A table of minimum direct gap and effective hole mass for crystals that contain cadmium

We calculated the minimum direct gap and effective hole mass of 9 crystals that contain cadmium with r2SCAN, using the unnamed plane-wave code. The table shows the results. The crystal structures had been relaxed with PBE before these calculations.

| crystal | minimum direct gap (eV) | hole mass (mₑ) |
|---|---|---|
| ZnCdGe2O4 (Cm) | 1.7 | 1.0 |
| MgZn4CdO6 (P3m1) | 0.8 | 0.7 |
| Cd5Te4Se (R3m) | 0.8 | 0.2 |
| CdRh2O4 (spinel) | 1.2 | 2.6 |
| ScInCdO4 (R3m) | 1.6 | 2.3 |
| Mg4Cd3O7 (R-3m) | 1.2 | 1.2 |
| CdPbSeS (R3m) | 1.6 | 0.4 |
| Zn2In2CdO6 (R3m) | 0.8 | 1.3 |
| Zn2Ga2CdO6 (R3m) | 0.7 | 1.2 |

Among these crystals, the effective hole mass is largest for CdRh2O4 (2.6 mₑ) and smallest for Cd5Te4Se (0.2 mₑ). For these crystals, knowing the minimum direct gap says little about the effective hole mass.